We calculated the formation energy and density of states near the Fermi level of 12 crystals of space group P4/mmm that contain phosphorus with PBE, using CP2K. The results are listed below.

<table>
<tr><th>crystal</th><th>formation energy (eV/atom)</th><th>DOS within 0.2 eV of the Fermi level (states/eV per atom)</th></tr>
<tr><td>Ba2TaPO6</td><td>-2.4681</td><td>0.053</td></tr>
<tr><td>YPbPS</td><td>-1.0752</td><td>0.049</td></tr>
<tr><td>YPbPSe</td><td>-1.0144</td><td>0.035</td></tr>
<tr><td>Mg2SnPCl3</td><td>-1.0063</td><td>0.121</td></tr>
<tr><td>BaPd2P2</td><td>-0.7636</td><td>0.335</td></tr>
<tr><td>AlPt5P</td><td>-0.5981</td><td>0.150</td></tr>
<tr><td>TiNbPC</td><td>-0.5839</td><td>0.510</td></tr>
<tr><td>InPd5P</td><td>-0.5204</td><td>0.160</td></tr>
<tr><td>GaPt5P</td><td>-0.4352</td><td>0.169</td></tr>
<tr><td>Li5InP</td><td>-0.4129</td><td>0.438</td></tr>
<tr><td>InPt5P</td><td>-0.4096</td><td>0.202</td></tr>
<tr><td>HgPt5P</td><td>-0.1795</td><td>0.456</td></tr>
</table>

The density of states near the Fermi level and the formation energy tend to rise together: a higher density of states near the Fermi level usually comes with a higher formation energy. The tendency does not hold for TiNbPC and InPt5P. Although TiNbPC has a higher density of states near the Fermi level (0.510 states/eV per atom against 0.202 states/eV per atom), its formation energy of -0.5839 eV/atom is lower than the -0.4096 eV/atom of InPt5P. The formation energy ranges from -2.4681 eV/atom for Ba2TaPO6 to -0.1795 eV/atom for HgPt5P.

Keep in mind that such calculations do not show whether a crystal can be made. Some of the crystals listed exist only on paper.